## Crystals of space group R-3: density and volume per atom

The following table gives density and volume per atom for 6 crystals of space group R-3, as calculated by VASP at the PBE+D3(BJ) level. Mean atomic masses are obtained from the formulas and are independent of the calculations.

```
crystal  density (g/cm³)  volume per atom (Å³)  mean atomic mass (u)
S                  2.260                 23.56                  32.1
WCl6               3.642                 25.83                  56.6
LiNbO3             4.476                 10.97                  29.6
TiZnO3             5.134                 10.43                  32.2
Se                 5.224                 25.10                  79.0
CrI3               5.498                 32.67                 108.2
```

Volume per atom and mean atomic mass tend to rise together across the table. The tendency does not hold for S compared with TiZnO3. Although S has the larger volume per atom (23.56 Å³, against 10.43 Å³ for TiZnO3), its mean atomic mass of 32.1 u is lower than the 32.2 u of TiZnO3. Volume per atom ranges from 10.43 Å³ for TiZnO3 to 32.67 Å³ for CrI3.